The table lists minimum direct gap and shear modulus for 8 crystals that contain tellurium. All values were calculated with PBEsol in Quantum ESPRESSO.

```
crystal                minimum direct gap (eV)  shear modulus (GPa)
BeTe (zinc blende)                        3.59                 41.3
SrTe (rock salt)                          2.33                 22.0
Be2TeSe (P-4m2)                           1.68                 46.5
Na2YTe2F (Cmmm)                           1.19                 20.2
LiTaTe2 (P6_3/mmc)                        0.95                 36.6
LiAgTe (half-Heusler)                     0.68                 15.5
Cd4Te3Se (Pmm2)                           0.44                 14.2
MgHgTe2 (P3m1)                            0.26                 12.1
```

A larger minimum direct gap mostly goes with a higher shear modulus here. The trend is not followed by BeTe and Be2TeSe. The minimum direct gap of BeTe is larger (3.59 eV, against 1.68 eV for Be2TeSe), while the shear modulus of BeTe, at 41.3 GPa, is lower than the 46.5 GPa of Be2TeSe. The highest shear modulus is found for Be2TeSe (46.5 GPa), the lowest for MgHgTe2 (12.1 GPa).